### Calculated work function, mean nearest-neighbour distance, surface energy and density of states near the Fermi level for films with (0001) faces

The table lists work function, mean nearest-neighbour distance, surface energy and density of states near the Fermi level for 8 films with (0001) faces, all calculated with PBE in GPAW 26.7.0.

```
crystal      crystal structure    film  work function (eV)  mean nearest-neighbour distance (Å)  surface energy (J/m²)  DOS within 0.2 eV of the Fermi level (states/eV per atom)
Ir(0001)                   hcp  20.0 Å                 5.6                                2.713                    2.2                                                      1.355
Ti(0001)                   hcp   6.9 Å                 4.4                                2.806                    2.0                                                      2.206
Ni(0001)                   hcp   4.1 Å                 5.0                                2.446                    1.8                                                      1.885
Zr(0001)                   hcp  10.3 Å                 4.2                                3.051                    1.6                                                      1.573
GaRu3(0001)           P6_3/mmc   6.5 Å                 4.7                                2.626                    1.6                                                      1.223
Lu(0001)                   hcp   5.5 Å                 3.3                                3.298                    1.1                                                      2.747
LiIn2(0001)          CdI2 type  21.7 Å                 4.2                                3.028                    0.6                                                      0.410
WPb2(0001)              P6_222  10.2 Å                 4.2                                2.871                    0.5                                                      0.907
```

There is a general tendency here for a higher surface energy to go with a larger work function. Compare Lu(0001) with WPb2(0001): Lu(0001) has the higher surface energy (1.1 J/m² against 0.5 J/m²) but the smaller work function (3.3 eV against 4.2 eV). Ir(0001) has the highest surface energy, at 2.2 J/m². WPb2(0001) has the lowest, at 0.5 J/m².